For this report, the longitudinal speed of sound, Young's modulus and density of 15 crystals that contain iridium were calculated with PET-OMat-S using UPET, and the results are collected in the following table.

| crystal | longitudinal speed of sound (km/s) | Young's modulus (GPa) | density (g/cm³) |
|---|---|---|---|
| PdIr3 (Cu3Au type) | 4.848 | 329 | 19.33 |
| Pt2RhIr (P3m1) | 4.372 | 217 | 18.99 |
| CuPtIrRu (P4mm) | 4.871 | 301 | 16.34 |
| Co3IrW2 (R-3m) | 5.128 | 312 | 15.78 |
| AlPtIr (P3m1) | 4.651 | 243 | 15.58 |
| Ag2Ir3Ru5 (Cmmm) | 5.092 | 284 | 14.64 |
| Pt3IrSi4 (Cm) | 4.923 | 213 | 12.26 |
| CoIrGe2 (P2_1) | 3.748 | 100 | 11.63 |
| HfCoIrSi2 (Cmme) | 5.342 | 236 | 11.10 |
| Co5Ag6Ir (P3m1) | 4.236 | 118 | 10.66 |
| CoIrSi2 (P2_1) | 5.728 | 216 | 10.36 |
| NiIrSiGe (Pmn2_1) | 5.039 | 185 | 10.23 |
| Zr3Hf4IrSi8 (Pm) | 5.351 | 189 | 8.61 |
| Zr2Ni4PdIrSi8 (Pm) | 5.657 | 146 | 6.81 |
| IrMoO5 (Amm2) | 6.611 | 209 | 6.53 |

There is a tendency in the table for a higher density to go together with a higher Young's modulus, even if not every crystal fits it. One exception can be seen when comparing CoIrGe2 with IrMoO5. Although CoIrGe2 has the higher density (11.63 g/cm³ against 6.53 g/cm³), its Young's modulus of 100 GPa is lower than that of IrMoO5, which is 209 GPa. The crystals PdIr3 and Pt2RhIr show that a similar density does not mean a similar Young's modulus, since their density values are 19.33 g/cm³ and 18.99 g/cm³ but their Young's modulus values are 329 GPa and 217 GPa.